### Transverse speed of sound and longitudinal speed of sound of crystals of space group Pm-3m

For 12 crystals of space group Pm-3m, the transverse speed of sound and longitudinal speed of sound given here were calculated with PBEsol, using Quantum ESPRESSO 7.5.

```
crystal   transverse speed of sound (km/s)  longitudinal speed of sound (km/s)
Sr4SO3                                3.30                                 5.6
Sr3BiP                                2.27                                 3.8
Sr3BiAs                               2.11                                 3.5
Sr3MgO4                               3.71                                 6.3
KNa3H4                                3.36                                 5.4
Y3TiN4                                4.92                                 8.0
Sr3BiN                                2.62                                 4.2
Fe3PdN                                3.39                                 6.4
MgZn3Se4                              2.55                                 4.7
K3NaCl4                               2.30                                 4.1
K3AuO                                 1.81                                 3.2
GaIn3N4                               3.61                                 6.3
```

The highest transverse speed of sound in the table belongs to Y3TiN4 (4.92 km/s), the lowest to K3AuO (1.81 km/s). The transverse speed of sound and the longitudinal speed of sound tend to increase together: where the transverse speed of sound is higher, the longitudinal speed of sound is mostly higher too. Sr3MgO4 and Fe3PdN illustrate that the relation is not strict: Sr3MgO4 has the higher transverse speed of sound of the two (3.71 km/s against 3.39 km/s), yet the lower longitudinal speed of sound (6.3 km/s against 6.4 km/s). In the series Sr3BiN 2.62 km/s, Sr3BiP 2.27 km/s, Sr3BiAs 2.11 km/s, in which one element is replaced by the next member of its group, the transverse speed of sound decreases at every step. Separating the 4 crystals that contain nitrogen from the others gives mean transverse speed of sound values of 3.63 km/s and 2.68 km/s respectively.